For 13 crystals that contain antimony we calculated the Debye temperature and minimum optical phonon frequency with PET-MAD-S 1.6+D3(BJ), using UPET. The results are collected in the table below.

| crystal | structure | elastic Debye temperature (K) | min. optical phonon at Γ (cm⁻¹) |
|---|---|---|---|
| Ga2In3Sb5 | Cm | 213.8 | 41.7 |
| CsHgSb | P6_3/mmc | 149.5 | 28.1 |
| Al4SbAs3 | Amm2 | 347.3 | 55.9 |
| ScAg2SbS4 | P2/m | 241.1 | 34.2 |
| ZnCdSb3I | Cc | 178.4 | 31.4 |
| Al2SbAs | R3m | 315.8 | 59.7 |
| In6Sb2As3P | Pmm2 | 225.2 | 33.6 |
| AlGaIn2Sb4 | Pmm2 | 217.6 | 43.4 |
| In5SbAs4 | I-4m2 | 219.8 | 39.1 |
| AlGaIn2Sb4 | Cm | 220.9 | 36.6 |
| B6Sb | R-3m | 872.5 | 179.3 |
| Ga3In3Sb2P4 | Cm | 289.6 | 47.5 |
| In4SbAs2P | Cm | 228.7 | 40.2 |

- The table shows a positive tendency between Debye temperature and minimum optical phonon frequency. A higher Debye temperature mostly comes with a higher minimum optical phonon frequency.
- When ScAg2SbS4 and AlGaIn2Sb4 (Pmm2) are compared, the tendency is reversed: ScAg2SbS4 has the higher Debye temperature, 241.1 K against 217.6 K, yet its minimum optical phonon frequency is lower, 34.2 cm⁻¹ against 43.4 cm⁻¹.
- A second exception is In6Sb2As3P, which has a higher Debye temperature than Ga2In3Sb5 (225.2 K against 213.8 K), yet its minimum optical phonon frequency is lower than that of Ga2In3Sb5 (33.6 cm⁻¹ against 41.7 cm⁻¹).
- The highest Debye temperature in the table belongs to B6Sb, and the lowest Debye temperature belongs to CsHgSb.